**Calculated surface energy, minimum direct gap and electron affinity of films that contain aluminium**

We begin with a table of 11 films that contain aluminium, giving the surface energy, minimum direct gap and electron affinity of each as calculated with PBEsol in the program GPAW.

<table>
<tr><th>crystal</th><th>crystal structure</th><th>film</th><th>surface energy (J/m²)</th><th>minimum direct gap (eV)</th><th>electron affinity (eV)</th></tr>
<tr><td>Al2O3(0001)</td><td>R-3c</td><td>17.4 Å</td><td>1.847</td><td>4.95</td><td>1.64</td></tr>
<tr><td>YAlN2(11-20)</td><td>P3m1</td><td>5.2 Å</td><td>1.149</td><td>1.33</td><td>2.39</td></tr>
<tr><td>AlHO2(001)</td><td>Pa-3</td><td>9.5 Å</td><td>0.928</td><td>4.29</td><td>2.74</td></tr>
<tr><td>AlGa2SbAs2(010)</td><td>Imm2</td><td>10.3 Å</td><td>0.646</td><td>0.85</td><td>4.31</td></tr>
<tr><td>GaAlSb2(11-20)</td><td>P3m1</td><td>8.7 Å</td><td>0.529</td><td>1.24</td><td>4.01</td></tr>
<tr><td>AlAgS2(110)</td><td>I-42d</td><td>6.0 Å</td><td>0.525</td><td>1.89</td><td>4.30</td></tr>
<tr><td>Al2GaSb3(100)</td><td>Imm2</td><td>4.4 Å</td><td>0.521</td><td>1.39</td><td>3.77</td></tr>
<tr><td>Al2Ga3Sb5(100)</td><td>Imm2</td><td>4.3 Å</td><td>0.504</td><td>1.27</td><td>3.82</td></tr>
<tr><td>AlCuTe2(11-20)</td><td>R-3m</td><td>7.9 Å</td><td>0.436</td><td>1.75</td><td>3.56</td></tr>
<tr><td>AlIn2Sb2N(11-20)</td><td>P3m1</td><td>8.3 Å</td><td>0.211</td><td>0.34</td><td>4.54</td></tr>
<tr><td>AlGaS3(100)</td><td>C2/m</td><td>22.7 Å</td><td>0.178</td><td>0.78</td><td>5.38</td></tr>
</table>

No crystal in the table exceeds the electron affinity of AlGaS3(100), which is 5.38 eV, and none falls below that of Al2O3(0001), which is 1.64 eV. Crystals with a larger minimum direct gap tend, on the whole, to have a smaller electron affinity.

This does not hold for every pair. Although the minimum direct gap of AlAgS2(110) (1.89 eV) is larger than that of YAlN2(11-20) (1.33 eV), the electron affinity of AlAgS2(110) is larger: 4.30 eV against 2.39 eV. The 5 crystals that contain gallium have a mean electron affinity of 4.26 eV, while the others average 3.19 eV.